### Calculated density and volume per atom for crystals of three elements

For this table we calculated the density and volume per atom of 6 crystals of three elements, using MACE-MPA-0 as implemented in MACE. Keep in mind that the mean atomic mass comes from the chemical formula, not from the calculations.

| crystal | density (g/cm³) | mean atomic mass (u) | volume per atom (Å³) |
|---|---|---|---|
| K3Cd2Cl7 (I4/mmm) | 2.68 | 49.19 | 30.48 |
| Si3Ge9Sn4 (P3m1) | 4.92 | 75.80 | 25.56 |
| LaFeO3 (cubic perovskite) | 6.53 | 48.55 | 12.35 |
| WMo3N4 (P-3m1) | 11.03 | 65.96 | 9.93 |
| Hf3VN4 (Cmmm) | 11.99 | 80.31 | 11.12 |
| HfTa3N4 (P-6m2) | 14.78 | 97.17 | 10.92 |

As a rule of thumb for this set, the higher the density, the smaller the volume per atom, with some exceptions. The trend does not hold for Hf3VN4 and WMo3N4. Hf3VN4 has a higher density than WMo3N4 (11.99 g/cm³ and 11.03 g/cm³). Its volume per atom of 11.12 Å³ is still larger than the 9.93 Å³ of WMo3N4. Although Hf3VN4 has the larger volume per atom, it is the denser of the two because its atoms are heavier on average, 80.31 u against 65.96 u for WMo3N4. The highest density in this set belongs to HfTa3N4 (14.78 g/cm³). The lowest belongs to K3Cd2Cl7 (2.68 g/cm³).